**Calculated maximum gap near the Fermi level and change in volume per atom of point defects in crystals that contain silicon**

We report the maximum gap near the Fermi level and change in volume per atom of 19 point defects in crystals that contain silicon. The values were obtained from LDA calculations in CP2K.

| crystal | crystal structure | defect | max. gap near the Fermi level (eV) | change in volume (%) |
|---|---|---|---|---|
| SiO2 | P4_2/mnm | F-doped, cell of 24 atoms | 4.516 | 4.42 |
| SiC | P6_3mc | 25% N | 1.641 | -1.78 |
| Si7SnC8 | Cm | 12.5% N | 1.315 | -0.63 |
| GeSiC2 | P-6m2 | N-doped, cell of 36 atoms | 1.278 | -1.74 |
| Si2GeC3 | P3m1 | P-doped, cell of 24 atoms | 0.685 | -0.69 |
| Si7GeC8 | R3m | 12.5% N | 0.650 | -0.79 |
| CdSiP2 | I-42d | Se-doped, cell of 32 atoms | 0.505 | 2.25 |
| VCoSi | half-Heusler | 25% Ti | 0.453 | 1.99 |
| SiGe2 | I-4m2 | Sn-doped, cell of 30 atoms | 0.452 | 1.49 |
| SiGe3 | R3m | As-doped, cell of 28 atoms | 0.441 | 0.69 |
| Si3Ge2 | Cm | As-doped, cell of 30 atoms | 0.435 | 0.22 |
| Si | R-3m | 3.12% P, −2% biaxial strain in the (111) plane | 0.403 | -0.26 |
| Si7Ge6C | R3 | Al-doped, cell of 28 atoms | 0.376 | 0.65 |
| SiGe4 | C2/m | 16.7% Ga | 0.364 | 0.45 |
| SiGe | P3m1 | 4.17% Sb | 0.359 | 1.15 |
| Si13Sn | R3 | B-doped, cell of 28 atoms | 0.353 | -3.12 |
| Si4SnC5 | R3m | N-doped, cell of 40 atoms | 0.296 | -0.38 |
| Si3Ge | Pmm2 | 5.56% Ga | 0.240 | 0.59 |
| Si2GeC | I-42d | Sb-doped, cell of 32 atoms | 0.212 | 1.29 |

Of all crystals listed, F-doped SiO2 has the largest maximum gap near the Fermi level (4.516 eV), while Sb-doped Si2GeC has the smallest maximum gap near the Fermi level (0.212 eV). We find no clear link between the change in volume per atom and the maximum gap near the Fermi level in this set.